Films with (010) faces that contain molybdenum, calculated density of states near the Fermi level and work function

The table lists 14 films with (010) faces that contain molybdenum with their density of states near the Fermi level and work function, calculated with PBEsol in SIESTA. Geometries: relaxed earlier with PBE.

| crystal | crystal structure | film | DOS within 0.2 eV of the Fermi level (states/eV per atom) | work function (eV) |
|---|---|---|---|---|
| ZrHf2MoC4(010) | C2/m | 6.5 Å | 0.40 | 3.41 |
| Mo2C(010) | Pbcn | 12.1 Å | 0.66 | 3.86 |
| TiNbMo2(010) | Imm2 | 8.9 Å | 1.11 | 4.16 |
| Nb2WMo(010) | Cmm2 | 4.6 Å | 1.24 | 4.19 |
| TiMo(010) | Cmmm | 9.3 Å | 1.19 | 4.20 |
| Nb2WMo2(010) | Fmm2 | 4.6 Å | 1.12 | 4.21 |
| NbWMo2(010) | Cmm2 | 9.1 Å | 0.80 | 4.27 |
| NbW2Mo3(010) | Amm2 | 4.5 Å | 1.12 | 4.31 |
| W2MoSi3Ge3(010) | Cm | 9.3 Å | 0.59 | 4.37 |
| MoSiGe(010) | Cmmm | 12.1 Å | 0.41 | 4.39 |
| MoGe2(010) | Pnma | 7.0 Å | 0.47 | 4.43 |
| WMoSi4(010) | Cmmm | 15.7 Å | 0.32 | 4.44 |
| WMo(010) | Cmmm | 9.0 Å | 0.83 | 4.50 |
| W3Mo2(010) | Fmmm | 6.7 Å | 0.98 | 4.58 |

No tendency linking the work function to the density of states near the Fermi level can be made out from these values.